Calculations with PET-OMat-S in UPET were carried out for 16 crystals of space group R-3c, and the resulting volume per atom and maximum zone-centre phonon frequency without LO shift are tabulated below.

| crystal | volume per atom (Å³) | max. phonon at Γ, no LO shift (cm⁻¹) |
|---|---|---|
| KLiBr3 | 29.2 | 212.71 |
| Al5Cu | 15.6 | 323.76 |
| GaBO3 | 8.9 | 1206.49 |
| Cu2Br3 | 22.1 | 166.51 |
| Al2S3 | 17.5 | 392.03 |
| LaWAs3 | 23.0 | 263.79 |
| YCoO3 | 10.4 | 626.98 |
| Sr3As2 | 37.7 | 155.50 |
| NbAl5 | 16.4 | 361.17 |
| CrAl5 | 14.9 | 401.29 |
| Al5Ru | 15.0 | 391.15 |
| ScCoO3 | 9.7 | 709.42 |
| Sc2O3 | 12.0 | 623.08 |
| NaNO3 | 13.0 | 1371.93 |
| KNaBr3 | 33.5 | 180.18 |
| Ga2O3 | 10.1 | 643.48 |

Among the crystals listed, the volume per atom is largest for Sr3As2 at 37.7 Å³ and smallest for GaBO3 at 8.9 Å³. A tendency is seen for the maximum zone-centre phonon frequency without LO shift to be lower in crystals whose volume per atom is larger. NaNO3 does not follow this tendency. Compared with Ga2O3, it has the larger volume per atom (13.0 Å³ against 10.1 Å³), but the higher maximum zone-centre phonon frequency without LO shift (1371.93 cm⁻¹ against 643.48 cm⁻¹). A further exception is found for KLiBr3 and Cu2Br3: the volume per atom of KLiBr3 is larger (29.2 Å³ against 22.1 Å³), yet its maximum zone-centre phonon frequency without LO shift is higher than that of Cu2Br3 (212.71 cm⁻¹ against 166.51 cm⁻¹).